### Crystals that contain selenium: calculated volumes per atom

Calculations were carried out with VASP 6.6.1 at the rev-vdW-DF2 level for 7 crystals that contain selenium. The volumes per atom obtained are listed below. The column for the mean atomic mass is given by the formula and does not depend on the calculations.

\begin{tabular}{lrr}
\hline
crystal & volume per atom (Å³) & mean atomic mass (u) \\
\hline
ScInSe3 (P3m1) & 26.760 & 79.3 \\
Pb8SeS7 (Fmm2) & 26.343 & 122.6 \\
AlSe (P6\_3/mmc) & 25.160 & 53.0 \\
NbRhTe2Se2 (Pm) & 23.748 & 101.5 \\
NbMoTeSe3 (P3m1) & 22.280 & 92.2 \\
TaNb3Se8 (R3m) & 21.851 & 91.0 \\
NbW3Se4S4 (Cm) & 19.558 & 90.7 \\
\hline
\end{tabular}

The volume per atom and the mean atomic mass appear to be unrelated within this set. When the crystals are divided according to whether they contain niobium, mean volumes per atom of 21.859 Å³ (for the 4 that do) and 26.088 Å³ (for the others) are found.